## Crystals that contain antimony compared by elastic constant C44, elastic constant C11 and mean nearest-neighbour distance

Here are 11 crystals that contain antimony, with their elastic constant C44, elastic constant C11 and mean nearest-neighbour distance as calculated with SevenNet-0 using SevenNet.

```
crystal	structure	C44 (GPa)	C11 (GPa)	mean nearest-neighbour distance (Å)
Ga2SbAs	P-4m2	21	70.5	2.56
BaSbO3	R-3	54	192.0	2.23
Al2GaSb3	P3m1	16	70.9	2.69
K4NaCuSb2	R-3m	3	27.5	3.13
ZnSiSb2	P3m1	8	60.7	2.60
NaSbSe2	R-3m	17	65.6	2.95
YNiSb	half-Heusler	25	154.2	2.76
Ti2Sb2O7	Fd-3m	57	271.0	2.05
ThSbS	P4/nmm	18	125.9	2.82
CuSbSe2	R-3m	12	73.3	2.74
ZrNi2Sb	P6_3/mmc	41	177.5	2.61
```

Where the elastic constant C11 is higher, the elastic constant C44 is mostly higher too. Not every pair fits. With an elastic constant C11 of 73.3 GPa, CuSbSe2 is ahead of Ga2SbAs at 70.5 GPa, but its elastic constant C44 of 12 GPa is lower than the 21 GPa of Ga2SbAs. Looking at elastic constant C44 alone, Ti2Sb2O7 leads with 57 GPa, and K4NaCuSb2 trails with 3 GPa.